### Iridium-doped crystals compared by gap between filled and empty levels, change in volume per atom and distance to the site's neighbours

Using the unnamed code, the gap between filled and empty levels, change in volume per atom and distance to the site's neighbours of 11 iridium-doped crystals were calculated with HSE06. The results are set out in the table below.

| crystal | crystal structure | defect | gap between filled and empty levels (eV) | change in volume (%) | mean distance to neighbours (Å) |
|---|---|---|---|---|---|
| Al2O3 | R-3c | Ir-doped, cell of 40 atoms | 5.40 | 1.98 | 2.027 |
| BaNi2As2O8 | R-3 | Ir-doped, cell of 52 atoms | 2.50 | 0.75 | 1.841 |
| SiO2 | P3_221 | Ir-doped, cell of 27 atoms | 2.37 | 2.58 | 1.882 |
| HfO2 | P4_2/nmc | Ir-doped, cell of 24 atoms | 2.31 | 1.49 | 1.995 |
| ZrO2 | P4_2/nmc | Ir-doped, cell of 48 atoms | 2.26 | 0.70 | 1.987 |
| ZnS | wurtzite | Ir-doped, cell of 36 atoms | 1.94 | 0.25 | 2.372 |
| SnO2 | P4_2/mnm | Ir-doped, cell of 24 atoms | 1.75 | −1.43 | 2.006 |
| ZnTe | zinc blende | Ir-doped, cell of 32 atoms | 1.11 | −0.23 | 2.631 |
| SnS | Pnma | Ir-doped, cell of 32 atoms | 0.93 | −0.96 | 2.384 |
| GaSb | zinc blende | Ir-doped, cell of 32 atoms | 0.00 | −0.44 | 2.535 |
| Al2Ru | Fddd | Ir-doped, cell of 48 atoms | 0.00 | 0.22 | 2.653 |

- The mean gap between filled and empty levels is 2.77 eV for the 6 crystals that contain oxygen and 0.80 eV for the rest of the table.
- By and large, change in volume per atom and gap between filled and empty levels rise together in this table, with a larger change in volume per atom usually meaning a larger gap between filled and empty levels.
- Compare Ir-doped Al2Ru with Ir-doped SnO2. The change in volume per atom of Ir-doped Al2Ru is 0.22 %, that of Ir-doped SnO2 −1.43 %, and yet the gap between filled and empty levels of Ir-doped Al2Ru (0.00 eV) is smaller than that of Ir-doped SnO2 (1.75 eV).